Debye temperature, mean nearest-neighbour distance and formation energy for a set of crystals that contain chromium

The Debye temperature, mean nearest-neighbour distance and formation energy of 7 crystals that contain chromium are collected here. Each value is the result of a calculation with PET-OMat-S in UPET 0.3.1.

\begin{tabular}{lrrr}
\hline
crystal & elastic Debye temperature (K) & mean nearest-neighbour distance (Å) & formation energy (eV/atom) \\
\hline
TiCrCN (Cm) & 672.88 & 2.06 & -0.75 \\
CrW3Mo2N6 (R3) & 644.64 & 2.13 & -0.39 \\
ZrMnCrOs (I-4m2) & 302.72 & 2.68 & 0.01 \\
CrRh10W (Cm) & 414.41 & 2.66 & -0.10 \\
NbCrN2 (Imma) & 552.08 & 2.11 & -0.67 \\
Cr2Mo2CN3 (P3m1) & 804.06 & 2.09 & -0.41 \\
TaCr2WP4 (Amm2) & 488.81 & 2.38 & -0.52 \\
\hline
\end{tabular}

In most pairs of crystals, the one with the larger mean nearest-neighbour distance has the lower Debye temperature. Compare CrW3Mo2N6 with NbCrN2. With 2.13 Å against 2.11 Å, CrW3Mo2N6 has the larger mean nearest-neighbour distance. Its Debye temperature, however, is higher, at 644.64 K against 552.08 K. The mean nearest-neighbour distance alone does not settle the Debye temperature. NbCrN2 and Cr2Mo2CN3 are close in mean nearest-neighbour distance (2.11 Å, 2.09 Å) yet differ clearly in Debye temperature (552.08 K, 804.06 K). The Debye temperature is highest for Cr2Mo2CN3, at 804.06 K, and lowest for ZrMnCrOs, at 302.72 K.